## Results for crystals that contain selenium: density, mean nearest-neighbour distance and band gap

Using SIESTA 5.4.2 and PBEsol+D3, we obtained the density, mean nearest-neighbour distance and band gap of 9 crystals that contain selenium, listed in the table that follows.

```json
[
  {"crystal": "AlCuSe2 (R-3m)", "density (g/cm³)": 4.819, "mean nearest-neighbour distance (Å)": 2.33, "band gap (eV)": 1.07},
  {"crystal": "Zn2SeS (P3m1)", "density (g/cm³)": 4.835, "mean nearest-neighbour distance (Å)": 2.36, "band gap (eV)": 1.72},
  {"crystal": "GaTlSe2 (I4/mcm)", "density (g/cm³)": 7.140, "mean nearest-neighbour distance (Å)": 2.64, "band gap (eV)": 0.28},
  {"crystal": "Bi2Sb2Te3Se3 (Pm)", "density (g/cm³)": 7.154, "mean nearest-neighbour distance (Å)": 2.92, "band gap (eV)": 0.18},
  {"crystal": "In3Se2S (Cm)", "density (g/cm³)": 5.390, "mean nearest-neighbour distance (Å)": 2.59, "band gap (eV)": 0.37},
  {"crystal": "MgCdSe2 (P3m1)", "density (g/cm³)": 4.631, "mean nearest-neighbour distance (Å)": 2.57, "band gap (eV)": 1.56},
  {"crystal": "ZnHgTeSe (Pmm2)", "density (g/cm³)": 6.930, "mean nearest-neighbour distance (Å)": 2.57, "band gap (eV)": 0.00},
  {"crystal": "Cd4SeS3 (P-43m)", "density (g/cm³)": 5.177, "mean nearest-neighbour distance (Å)": 2.52, "band gap (eV)": 1.08},
  {"crystal": "Hg4TeSe3 (P-43m)", "density (g/cm³)": 8.215, "mean nearest-neighbour distance (Å)": 2.66, "band gap (eV)": 0.00}
]
```

Bi2Sb2Te3Se3 has the largest mean nearest-neighbour distance in the table, at 2.92 Å, and AlCuSe2 has the smallest mean nearest-neighbour distance, at 2.33 Å. Crystals with a higher density tend to have a larger mean nearest-neighbour distance as well, though not necessarily without exceptions. Zn2SeS and MgCdSe2 run against this pattern. Zn2SeS has the higher density (4.835 g/cm³ vs. 4.631 g/cm³), and still its mean nearest-neighbour distance, 2.36 Å, is smaller than the 2.57 Å found for MgCdSe2.